Elastic constant C33, transverse speed of sound and elastic constant C12 computed for a set of crystals that contain gallium

For 8 crystals that contain gallium, the elastic constant C33, transverse speed of sound and elastic constant C12 were calculated with r2SCAN in the unnamed code and are given in the table.

```
crystal    structure  C33 (GPa)  transverse speed of sound (km/s)  C12 (GPa)
Zn2GaPN4         I-4     284.20                              4.42      140.8
Ga3AsN2        I-4m2     172.51                              3.43       67.9
Ga2In5N7         R3m     298.34                              3.05      102.7
GaIn6P7           R3     136.11                              2.81       46.2
Ga2In5As7        R3m     117.53                              2.39       38.8
GaIn6As7          R3     113.88                              2.36       39.0
Ga2In5Sb7        R3m      86.02                              2.05       29.7
GaIn6Sb7          R3      84.94                              2.05       28.9
```

The values of elastic constant C12 span from 140.8 GPa for Zn2GaPN4 down to 28.9 GPa for GaIn6Sb7. Crystals with a higher elastic constant C12 tend to have a higher elastic constant C33. Zn2GaPN4 and Ga2In5N7 are one exception to this tendency: Zn2GaPN4 has the higher elastic constant C12 (140.8 GPa against 102.7 GPa), yet its elastic constant C33 is lower (284.20 GPa against 298.34 GPa).